I used GPAW with PBEsol to calculate the formation energy, effective electron mass and band gap for 8 crystals that contain copper. The table gives the values I obtained.

```
crystal     structure  formation energy (eV/atom)  electron mass (mₑ)  band gap (eV)
AlCuAs2P2          C2                       −0.10                0.26           0.84
Na2CuCl3        P-3m1                       −1.31                0.36           1.65
CuAgBi2O4       P-6m2                       −0.77                0.41           0.38
CaCu2Te2        P-3m1                       −0.61                0.42           0.92
In2CuAgCl8        P-4                       −0.89                0.46           1.26
Li3Cu2Cl5        C2/m                       −1.24                0.52           1.60
CsY2CuS4         Cmcm                       −1.72                0.68           0.94
Y2InCu3O6        C2/m                       −1.97                0.74           1.88
```

- The band gap ranges from 0.38 eV for CuAgBi2O4 to 1.88 eV for Y2InCu3O6.
- In general I found that a larger band gap goes together with a lower formation energy, but not in every case.
- I noticed at least one case that does not fit. With 1.60 eV, the band gap of Li3Cu2Cl5 is larger than the 0.94 eV of CsY2CuS4, but the formation energy of Li3Cu2Cl5 is higher, at −1.24 eV/atom against −1.72 eV/atom.
- The 3 crystals that contain chlorine have a mean band gap of 1.50 eV, while the others have a mean of 0.99 eV.